# Crystals of space group P2/m: lattice parameter b and density of states near the Fermi level

This section reports lattice parameter b and density of states near the Fermi level of 9 crystals of space group P2/m, computed with PBE+D3(BJ) in VASP 6.6.1.

```
crystal,b (Å),DOS within 0.2 eV of the Fermi level (states/eV per atom)
NbBiSe4,3.722,0.203
ScNbS4,3.487,0.133
HfMoSe4,3.477,0.591
VSnS4,3.442,0.444
PtSnTe4,4.139,0.369
NbPtSe4,3.627,0.612
TaIrS4,3.473,0.251
ZrHfTe2Se2,3.759,0.213
TiSeS,3.408,0.244
```

NbPtSe4 has the highest density of states near the Fermi level in this set (0.612 states/eV per atom). The lowest value is that of ScNbS4 (0.133 states/eV per atom). Sorting the crystals by density of states near the Fermi level gives no systematic ordering of the lattice parameter b.